# Crystals that contain aluminium: Young's modulus and linear thermal expansion coefficient at 300 K

All Young's modulus and linear thermal expansion coefficient at 300 K values in the following table come from PET-OMAD-S calculations in UPET. The table covers 8 crystals that contain aluminium.

| crystal | structure | Young's modulus (GPa) | linear thermal expansion at 300 K (×10⁻⁶/K) |
|---|---|---|---|
| AlInF6 | R-3 | 78 | 17.47 |
| Al4Sb3As | P-43m | 77 | 4.11 |
| BeAlNi2 | Heusler | 110 | 11.55 |
| Ba2AlGaSi2H2 | Cm | 88 | 15.11 |
| LiAl2Pd | Heusler | 119 | 14.85 |
| Al2Mo | P4/mmm | 139 | 4.42 |
| Al4Co3Ru | Im-3m | 298 | 8.96 |
| Al2InSb3 | Imm2 | 62 | 4.12 |

I find no clear connection between Young's modulus and linear thermal expansion coefficient at 300 K among these crystals. Of all entries, AlInF6 has the largest linear thermal expansion coefficient at 300 K, at 17.47 ×10⁻⁶/K, and Al4Sb3As the smallest, at 4.11 ×10⁻⁶/K.